For 10 films that contain sulfur, the electron affinity and ionisation energy were determined by calculation. The method was LDA and the code was SIESTA 5.4.2. All structures had been optimised with PBEsol before the present calculations.

| crystal | crystal structure | film | electron affinity (eV) | ionisation energy (eV) |
|---|---|---|---|---|
| WPbS4(001) | I4_1/a | 11.6 Å | 5.30 | 6.1 |
| RuS2(110) | Pa-3 | 7.9 Å | 4.86 | 5.0 |
| CoSbS(001) | P2_13 | 11.5 Å | 4.69 | 4.8 |
| CdHgTeS(11-20) | R3m | 6.6 Å | 4.35 | 5.6 |
| LiNbS2(11-20) | P6_3/mmc | 6.7 Å | 4.09 | 4.1 |
| ZnCdSeS(11-20) | P3m1 | 8.0 Å | 4.00 | 6.0 |
| Zn3SeS2(11-20) | R3m | 5.8 Å | 3.29 | 6.1 |
| HfSO(001) | P2_13 | 8.4 Å | 3.17 | 5.2 |
| KCrS2(11-20) | R-3m | 7.2 Å | 3.14 | 3.2 |
| Zn5Se2S3(11-20) | R3m | 3.9 Å | 2.84 | 6.1 |

For the crystals listed, knowledge of the ionisation energy gives little indication of the electron affinity. A mean ionisation energy of 6.1 eV is obtained for the 3 crystals that contain selenium, as opposed to 4.9 eV for the rest of the set.